**Bulk modulus, Young's modulus and lattice parameter c for a set of crystals with the wurtzite structure**

Calculations with PET-OMAD-S in UPET 0.3.1 were performed for 8 crystals with the wurtzite structure, and the resulting bulk modulus, Young's modulus and lattice parameter c are collected in the table below.

| crystal | bulk modulus (GPa) | Young's modulus (GPa) | c (Å) |
|---|---|---|---|
| RhTe | 75.06 | 23 | 8.054 |
| GaBi | 38.60 | 45 | 7.366 |
| GeSn | 47.44 | 62 | 7.110 |
| LiBr | 20.31 | 15 | 6.610 |
| GaP | 77.15 | 112 | 6.319 |
| HfN | 195.50 | 190 | 5.690 |
| BeS | 92.02 | 155 | 5.631 |
| BAs | 140.99 | 254 | 5.581 |

A higher bulk modulus tends to go with a higher Young's modulus in this table. An exception is found in RhTe and GaBi: RhTe has the higher bulk modulus of the two (75.06 GPa against 38.60 GPa), yet its Young's modulus is lower than that of GaBi (23 GPa against 45 GPa). In this set, the Young's modulus is highest for BAs and lowest for LiBr, with values of 254 GPa and 15 GPa.